## Overview of the calculated electron affinity, ionisation energy, minimum direct gap and mean nearest-neighbour distance of films that contain aluminium

For 6 films that contain aluminium, the electron affinity, ionisation energy, minimum direct gap and mean nearest-neighbour distance were calculated with PBE using Quantum ESPRESSO 7.5, and the results are given in the table.

```
crystal          crystal structure                    film  electron affinity (eV)  ionisation energy (eV)  minimum direct gap (eV)  mean nearest-neighbour distance (Å)
AlIn4P5(100)                   I-4                  18.5 Å                    3.38                   4.398                    1.102                               2.4892
Al2PN(100)                   P-4m2                  12.4 Å                    4.17                   4.841                    1.254                               2.0553
Al2O3(0001)                   R-3c                  17.5 Å                    1.75                   6.515                    4.767                               1.8416
Al2In3P5(11-20)                R3m                   4.1 Å                    3.65                   5.689                    2.113                               2.3968
Al2Ga3P5(100)                I-4m2                   7.8 Å                    4.20                   5.524                    1.815                               2.3545
Y2Al2SO5(11-20)                  –  11 Å, S at the surface                    4.14                   7.392                    3.350                               1.9963
```

Crystals with a larger mean nearest-neighbour distance tend to have a smaller minimum direct gap. The tendency does not hold for Al2In3P5(11-20) and Al2PN(100). With a mean nearest-neighbour distance of 2.3968 Å, Al2In3P5(11-20) exceeds Al2PN(100) (2.0553 Å), but its minimum direct gap, 2.113 eV, is larger than that of Al2PN(100), 1.254 eV. The mean nearest-neighbour distance is largest for AlIn4P5(100) (2.4892 Å) and smallest for Al2O3(0001) (1.8416 Å).